Using Quantum ESPRESSO with LDA, the work function and density of states near the Fermi level were calculated for each of 17 single layers, and the table records the results. The structures used here had first been relaxed with a different method, PBE+D3(BJ).

| crystal | work function (eV) | DOS within 0.2 eV of the Fermi level (states/eV per atom) |
|---|---|---|
| VClO | 5.305 | 0.907 |
| TiTe2 | 5.031 | 0.503 |
| ReMoS4 | 4.769 | 0.503 |
| TiMoS4 | 6.339 | 0.559 |
| Al2GeI2 | 4.802 | 0.221 |
| HfTaSe4 | 5.092 | 0.395 |
| LaBr2 | 4.302 | 1.440 |
| TiPS3 | 4.461 | 0.576 |
| MoTe2 | 4.718 | 0.266 |
| TiBrO | 5.075 | 0.522 |
| YCl | 5.046 | 1.557 |
| TiSe2 | 5.585 | 0.316 |
| ReWS4 | 4.634 | 0.491 |
| Ti2PTe2 | 5.131 | 0.529 |
| HfTe2 | 4.955 | 0.295 |
| AlPd4RuI2 | 4.944 | 0.902 |
| RuCl2O | 5.905 | 0.250 |

We found no clear connection between density of states near the Fermi level and work function among these crystals. The 3 crystals that contain chlorine had a mean density of states near the Fermi level of 0.905 states/eV per atom, against 0.537 states/eV per atom for the rest.